For 6 crystals with the hcp structure, the table gives the degree of spin polarisation near the Fermi level, net spin moment per atom and lattice parameter a. These are calculated values, obtained with PBEsol in VASP.

```
crystal  degree of spin polarisation (%)  net moment per atom (μB)   a (Å)
Sm                                 82.51                     6.525  3.6660
Tb                                 74.83                     5.947  3.4689
Dy                                 77.55                     4.734  3.5106
Er                                 87.49                     2.248  3.5194
Pr                                 69.88                     2.040  3.1061
Tm                                 88.59                     1.084  3.5194
```

The lattice parameter a is largest for Sm, with 3.6660 Å, and smallest for Pr, with 3.1061 Å. Crystals with a higher degree of spin polarisation near the Fermi level mostly have a larger lattice parameter a as well, though the trend is not strict. One exception is Tm, with a degree of spin polarisation near the Fermi level of 88.59 % and a lattice parameter a of 3.5194 Å, compared with Sm, with a degree of spin polarisation near the Fermi level of 82.51 % and a lattice parameter a of 3.6660 Å. Its degree of spin polarisation near the Fermi level is higher, but its lattice parameter a is smaller.